Calculations with PBE+D3(BJ), performed in the unnamed code, yield the density and volume per atom of the 16 crystals of space group C2/m listed below. No calculation enters the mean atomic mass, which is given by the formula of each crystal.

```
crystal      mean atomic mass (u)  density (g/cm³)  volume per atom (Å³)
H3C2                          5.4                1                     9
C                            12.0                2                     9
BN                           12.4                2                     9
SiO2                         20.0                3                    10
CdH4C4N2Cl2                  20.3                3                    13
Na                           23.0                1                    34
HgH4C4N2Cl2                  27.0                3                    13
Sc                           45.0                3                    23
HgC2S2N2                     45.2                4                    20
SnO2                         50.2                6                    13
CoGe                         65.8                8                    13
WS2                          82.7                8                    17
PbS                         119.6                8                    26
Sb                          121.8                7                    28
Hg                          200.6               13                    25
Pb                          207.2               11                    31
```

The volume per atom and the mean atomic mass tend to rise together across the table. An exception is Na compared with WS2. Although Na has the larger volume per atom, 34 Å³ against 17 Å³, its mean atomic mass of 23.0 u is lower than the 82.7 u of WS2. A mean volume per atom of 12 Å³ is found for the 3 crystals that contain hydrogen, and one of 20 Å³ for the rest.